Surface energy and mean nearest-neighbour distance of films with (110) faces

This data set lists the surface energy and mean nearest-neighbour distance of 6 films with (110) faces, all calculated with SevenNet-0 in SevenNet 0.13.0.

| crystal | crystal structure | film | surface energy (J/m²) | mean nearest-neighbour distance (Å) |
|---|---|---|---|---|
| Al(110) | fcc | 14.2 Å | 0.718 | 2.7931 |
| In3As2P(110) | C222_1 | 11.4 Å | 0.590 | 2.6249 |
| MnRhSb(110) | half-Heusler | 10.6 Å | 1.262 | 2.6116 |
| Cu(110) | fcc | 7.6 Å | 1.579 | 2.5000 |
| AlNiAg(110) | I4mm | 6.4 Å | 1.302 | 2.4800 |
| TaC(110) | rock salt | 9.4 Å | 2.755 | 2.1720 |

The mean nearest-neighbour distance ranges from 2.1720 Å for TaC(110) to 2.7931 Å for Al(110). In most cases, a crystal whose surface energy is higher has a mean nearest-neighbour distance that is smaller, although there are exceptions. Not every pair follows the trend. Al(110), whose surface energy is higher than that of In3As2P(110) (0.718 J/m² versus 0.590 J/m²), has a mean nearest-neighbour distance of 2.7931 Å, which is larger than the 2.6249 Å found for In3As2P(110).